## Computed values of Young's modulus and bulk modulus for crystals of space group Cmmm that contain oxygen

The Young's modulus and bulk modulus of 7 crystals of space group Cmmm that contain oxygen were obtained from PET-OMat-S calculations run in UPET, and the results are tabulated here.

```
crystal   Young's modulus (GPa)  bulk modulus (GPa)
Re2MoO9                     248               139.9
Re3MoO12                    317               225.9
SiGeO4                      352               230.2
MoTe2O9                     244               138.5
BaNi3O4                     105                70.2
MoSe2O9                     237               120.5
MoS2O9                      291               152.2
```

No crystal in the table had a Young's modulus above that of SiGeO4, which was 352 GPa, or below that of BaNi3O4, which was 105 GPa. The order of the crystals by bulk modulus matched their order by Young's modulus without exception. The Young's modulus showed no steady trend down the group in the series MoS2O9 291 GPa, MoSe2O9 237 GPa, MoTe2O9 244 GPa.